**Table of work function and density of states near the Fermi level for films that contain nitrogen**

This table holds work function and density of states near the Fermi level for 9 films that contain nitrogen. The values come from PBEsol calculations in CP2K 2026.2. Geometries were relaxed with PBE in a preceding step.

```
crystal,crystal structure,film,work function (eV),DOS within 0.2 eV of the Fermi level (states/eV per atom)
Ti2NbN3(100),C2/m,19.4 Å,3.158,0.432
Mo2N(11-20),R-3m,7.3 Å,4.177,0.861
HfN(110),rock salt,12.8 Å,3.733,0.485
TaW2MoN4(11-20),P3m1,7.2 Å,4.501,0.584
TaWN2(11-20),P-6m2,5.8 Å,4.566,0.593
HfNbN2(010),C2/m,7.7 Å,3.992,0.606
ZrHf4N5(010),Immm,6.8 Å,2.303,0.353
HfVN2(11-20),P-6m2,8.9 Å,3.893,0.564
Hf2CN(100),C2/m,14.6 Å,3.242,0.240
```

The density of states near the Fermi level ranges from 0.240 states/eV per atom for Hf2CN(100) to 0.861 states/eV per atom for Mo2N(11-20). Work function and density of states near the Fermi level mostly rise together here. Compare TaW2MoN4(11-20) and HfNbN2(010): the work function is 4.501 eV against 3.992 eV, the density of states near the Fermi level 0.584 states/eV per atom against 0.606 states/eV per atom, so TaW2MoN4(11-20) combines a larger work function with a density of states near the Fermi level that is lower. The tendency also fails for TaWN2(11-20) and Mo2N(11-20). Although the work function of TaWN2(11-20) is larger (4.566 eV against 4.177 eV), its density of states near the Fermi level is lower (0.593 states/eV per atom against 0.861 states/eV per atom for Mo2N(11-20)). Averaged over the 5 crystals that contain hafnium, the density of states near the Fermi level is 0.450 states/eV per atom. The remaining crystals average 0.617 states/eV per atom.